**Calculated defect formation energy, outward shift of the neighbours and maximum shift of a host atom for point defects in crystals that contain tantalum**

For 16 point defects in crystals that contain tantalum we calculated the defect formation energy, outward shift of the neighbours and maximum shift of a host atom with MACE-MPA-0 in MACE, and the table collects those values.

```
crystal	crystal structure	defect	defect formation energy (eV)	mean outward shift of neighbours (Å)	max. shift of a host atom (Å)
TaNbN2	Pmm2	N vacancy (next to 2 Nb and 4 Ta), cell of 31 atoms	3.5	0.0	0.0
TiTaNb2C4	P2/m	Nb-on-Ti antisite, cell of 32 atoms	0.9	0.0	0.0
TaNbO5	Pmm2	Nb-on-Ta antisite, cell of 28 atoms	1.1	0.0	0.0
Ta3Mn3Sb2	Pmm2	Mn vacancy (14-fold site), cell of 31 atoms	0.6	0.0	0.1
TaV2	cubic Laves	V vacancy, cell of 23 atoms	2.8	-0.1	0.1
Ta4C3	R3m	Ta vacancy (site 2 of 4), cell of 27 atoms	3.0	0.0	0.1
Ta2NbN3	Pmm2	Ta vacancy (site 3 of 3), cell of 23 atoms	2.2	0.1	0.1
Ta3NbSiC3	Immm	Si vacancy, cell of 31 atoms	-2.0	-0.1	0.1
NaLiTaNbO6	R3	Li vacancy, cell of 39 atoms	3.7	0.1	0.2
Ta2Nb3CN4	Cm	Nb vacancy (next to 2 C and 4 N), cell of 29 atoms	2.8	0.1	0.2
TaInSi2O8	I-4m2	Si vacancy (site 2 of 2), cell of 35 atoms	13.5	0.1	0.2
Ta2Cd2O7	Fd-3m	O vacancy (4-fold site), cell of 43 atoms	4.1	0.2	0.2
TaSiC2	P3m1	C-on-Si antisite (site 1 of 2), +1.5% biaxial strain in the (0001) plane, cell of 32 atoms	4.6	-0.2	0.2
Ba2LaTaO6	R-3	O vacancy, cell of 29 atoms	6.2	0.0	0.3
Y2TaNbO8	C2	Nb vacancy, cell of 47 atoms	15.7	0.3	0.4
Li2TaSbO6	R3	Sb vacancy, cell of 39 atoms	11.7	0.3	0.5
```

There's a tendency here. Where the maximum shift of a host atom is larger, the defect formation energy is usually higher as well. Not every crystal fits, though. The Mn vacancy in Ta3Mn3Sb2 has a maximum shift of a host atom of 0.1 Å against 0.0 Å for the N vacancy in TaNbN2, but its defect formation energy, at 0.6 eV, is lower than the 3.5 eV of the N vacancy in TaNbN2. The defect formation energy spans from -2.0 eV for the Si vacancy in Ta3NbSiC3 up to 15.7 eV for the Nb vacancy in Y2TaNbO8. The 7 crystals that contain oxygen have a mean defect formation energy of 8.0 eV, and the rest have one of 2.0 eV.